## Volume per atom and net spin moment per atom across crystals of space group Immm that contain oxygen

For each of 12 crystals of space group Immm that contain oxygen, the table shows the volume per atom and net spin moment per atom. These are calculated values (PBEsol, VASP 6.6.1).

| crystal | volume per atom (Å³) | net moment per atom (μB) |
|---|---|---|
| Nb2MoSnO8 | 11.8 | 0.254 |
| Ti2TaNbO8 | 11.1 | 0.080 |
| V3MoO8 | 10.0 | 0.336 |
| NbVRu2O8 | 10.5 | 0.088 |
| TiNb2VO8 | 10.9 | 0.203 |
| HfTiTa2O8 | 11.6 | 0.101 |
| HfTiMo2O8 | 11.3 | 0.329 |
| Ru3SiO8 | 9.7 | 0.113 |
| BaY2NiO5 | 13.2 | 0.127 |
| VWO4 | 10.4 | 0.008 |
| Li2CuO2 | 9.7 | 0.194 |
| ZnNi4O5 | 9.0 | 0.548 |

Of all entries, ZnNi4O5 has the largest net spin moment per atom (0.548 μB) and VWO4 the smallest net spin moment per atom (0.008 μB). Knowing the volume per atom of a crystal in this table says little about its net spin moment per atom. The mean net spin moment per atom is 0.306 μB among the 3 crystals that contain molybdenum and 0.162 μB among the others. Some of these crystals exist only on paper. Whether the others can all be made is not something these calculations show.